**Lattice parameter a and formation energy for crystals of space group P3m1 that contain carbon**

Included here are 10 crystals of space group P3m1 that contain carbon, each with its lattice parameter a and formation energy. The calculations were carried out in VASP 6.6.1 at the r2SCAN level.

| crystal | a (Å) | formation energy (eV/atom) |
|---|---|---|
| Sn2PbC3 | 3.626 | 0.928 |
| Si4SnC | 3.722 | 0.477 |
| TaSi3Ge3C | 3.783 | 0.183 |
| TiNb2SiC4 | 3.335 | -0.145 |
| Ga2CS | 3.479 | -0.166 |
| ZrAlWC | 3.141 | -0.418 |
| Nb5MoB3C3 | 3.259 | -0.503 |
| TaW2CN2 | 2.918 | -0.523 |
| Nb5MoC3N3 | 3.013 | -0.814 |
| HfNb2CN2 | 3.167 | -1.252 |

- The values of lattice parameter a span from 2.918 Å (TaW2CN2) up to 3.783 Å (TaSi3Ge3C).
- Sorting the table by lattice parameter a shows that the formation energy is mostly higher where the lattice parameter a is larger, though not in every case.
- One counter-example is TaSi3Ge3C, whose lattice parameter a of 3.783 Å is larger than the 3.626 Å of Sn2PbC3. Even so, its formation energy is lower, at 0.183 eV/atom compared with 0.928 eV/atom.
- Splitting the table, the 3 crystals that contain nitrogen average 3.033 Å in lattice parameter a, and the remainder 3.478 Å.